## Mean nearest-neighbour distance, minimum direct gap and density in a set of crystals of three elements

Using the unnamed code at the PBEsol level, I obtained the mean nearest-neighbour distance, minimum direct gap and density for 12 crystals of three elements, as tabulated below. The mean atomic mass in the table is not a result of the calculations but follows directly from each formula.

\begin{tabular}{lrrrr}
\hline
crystal & mean atomic mass (u) & mean nearest-neighbour distance (Å) & minimum direct gap (eV) & density (g/cm³) \\
\hline
Si3CO8 (P1) & 18.69 & 1.520 & 5.85 & 2.2 \\
GaInO3 (P6\_3/mmc) & 46.51 & 1.991 & 1.76 & 6.7 \\
AgBiF4 (Cmmm) & 65.47 & 2.281 & 1.54 & 6.0 \\
BeSO4 (I-4) & 17.51 & 1.504 & 7.17 & 2.4 \\
MgZn2Te3 (Imm2) & 89.64 & 2.651 & 1.52 & 5.0 \\
Mg5Zn3S8 (R3m) & 35.88 & 2.551 & 1.20 & 3.5 \\
Sc2Si2O7 (C2/m) & 23.46 & 1.713 & 4.59 & 3.4 \\
Sr3MgO4 (Pm-3m) & 43.90 & 2.488 & 2.11 & 4.7 \\
Hf3GeO8 (P312) & 61.34 & 1.854 & 4.63 & 3.8 \\
Mg3Cd2O5 (Immm) & 37.77 & 2.139 & 1.88 & 5.8 \\
PbZrO3 (Imma) & 69.28 & 2.193 & 2.18 & 8.2 \\
AlGa2Sb3 (P3m1) & 88.62 & 2.649 & 0.21 & 5.1 \\
\hline
\end{tabular}

Across the table, the mean nearest-neighbour distance and the minimum direct gap broadly move in opposite directions. An exception is found for Sr3MgO4 and GaInO3: the mean nearest-neighbour distance of Sr3MgO4 is larger (2.488 Å against 1.991 Å), yet its minimum direct gap is larger (2.11 eV against 1.76 eV). I find the largest mean nearest-neighbour distance for MgZn2Te3 and the smallest for BeSO4, at 2.651 Å and 1.504 Å respectively.